### Band gap, mean nearest-neighbour distance and minimum optical phonon frequency: values for crystals of space group P-3m1 that contain oxygen

For each of 9 crystals of space group P-3m1 that contain oxygen, the table records the band gap, mean nearest-neighbour distance and minimum optical phonon frequency as calculated with PBEsol in VASP.

| crystal | band gap (eV) | mean nearest-neighbour distance (Å) | min. optical phonon at Γ (cm⁻¹) |
|---|---|---|---|
| Al2O3 | 4.6 | 1.86 | 113 |
| Al2GaInO6 | 2.6 | 1.92 | 98 |
| Hf2SnO6 | 2.6 | 2.17 | 88 |
| Mg4ZnCdO6 | 2.2 | 2.13 | 73 |
| K3NaCr2O8 | 3.0 | 1.91 | 18 |
| Ga2O3 | 2.4 | 1.95 | -83 |
| Li2GaBiO4 | 0.9 | 1.89 | -135 |
| Sb2O3 | 0.3 | 2.26 | -145 |
| W2MoO9 | 0.3 | 1.90 | -315 |

On the whole, the band gap is larger where the minimum optical phonon frequency is higher. Compared with K3NaCr2O8, Al2GaInO6 has the higher minimum optical phonon frequency (98 cm⁻¹ against 18 cm⁻¹) and yet the smaller band gap (2.6 eV against 3.0 eV).

Negative entries in the phonon table should be read as imaginary frequencies. Where one occurs, the structure is not stable in the form given.